## Crystals of space group P-3m1 compared by density of states near the Fermi level and mean nearest-neighbour distance

For 9 crystals of space group P-3m1, density of states near the Fermi level and mean nearest-neighbour distance were calculated with SCAN, using VASP 6.6.1. The results are collected below.

| crystal | DOS within 0.2 eV of the Fermi level (states/eV per atom) | mean nearest-neighbour distance (Å) |
|---|---|---|
| GePb | 0.15 | 2.66 |
| SrAl2Si2 | 0.09 | 2.65 |
| YAl2Si2 | 0.30 | 2.58 |
| NiCu2Ag | 0.48 | 2.51 |
| Al3Pt2 | 0.17 | 2.51 |
| Ir3Si2 | 0.19 | 2.40 |
| Ni2RuSi6 | 0.22 | 2.34 |
| HfTi2N3 | 0.35 | 2.15 |
| Ti2MoN3 | 0.50 | 2.12 |

- The largest mean nearest-neighbour distance belongs to GePb with 2.66 Å, the smallest mean nearest-neighbour distance to Ti2MoN3 with 2.12 Å.
- Crystals with higher densities of states near the Fermi level mostly have smaller mean nearest-neighbour distances.
- The trend does not always hold. NiCu2Ag has a higher density of states near the Fermi level than Ni2RuSi6 (0.48 states/eV per atom against 0.22 states/eV per atom), yet its mean nearest-neighbour distance is larger: 2.51 Å compared with 2.34 Å.
- A further case is YAl2Si2 against Ir3Si2. Although YAl2Si2 has the higher density of states near the Fermi level (0.30 states/eV per atom versus 0.19 states/eV per atom), its mean nearest-neighbour distance is larger, at 2.58 Å compared with 2.40 Å for Ir3Si2.